### Summary of calculated minimum direct gaps in crystals that contain sulfur

Here we summarize revPBE calculations in GPAW of the minimum direct gaps for 10 crystals that contain sulfur. The structures used here come from an earlier relaxation with r2SCAN. Note that the mean atomic mass comes from the formula alone, not from the calculations.

| crystal | structure | minimum direct gap (eV) | mean atomic mass (u) |
|---|---|---|---|
| CdHgS2 | R3m | 0.3 | 94.3 |
| Cd3Se2S | I-4m2 | 0.8 | 87.9 |
| NbCu3Te2S2 | Cmm2 | 1.5 | 75.4 |
| ZnCd2S3 | C2 | 1.5 | 64.4 |
| NbCu3Se2S2 | Cmm2 | 1.9 | 63.2 |
| MgCdS2 | R-3m | 1.7 | 50.2 |
| KYS2 | R-3m | 3.1 | 48.0 |
| NbCu3S2O2 | Cmm2 | 1.7 | 47.5 |
| K5PS4Cl2 | Amm2 | 3.1 | 35.5 |
| Li5PS4Cl2 | Amm2 | 3.0 | 22.1 |

On the whole, a higher mean atomic mass goes with a smaller minimum direct gap, but not in every case. The trend does not hold for NbCu3Se2S2 and NbCu3S2O2. With 63.2 u against 47.5 u, NbCu3Se2S2 has the higher mean atomic mass, and still its minimum direct gap, at 1.9 eV, is larger than that of NbCu3S2O2, at 1.7 eV. The crystals KYS2 and NbCu3S2O2 have nearly the same mean atomic mass, 48.0 u and 47.5 u, but clearly different values of minimum direct gap, 3.1 eV and 1.7 eV.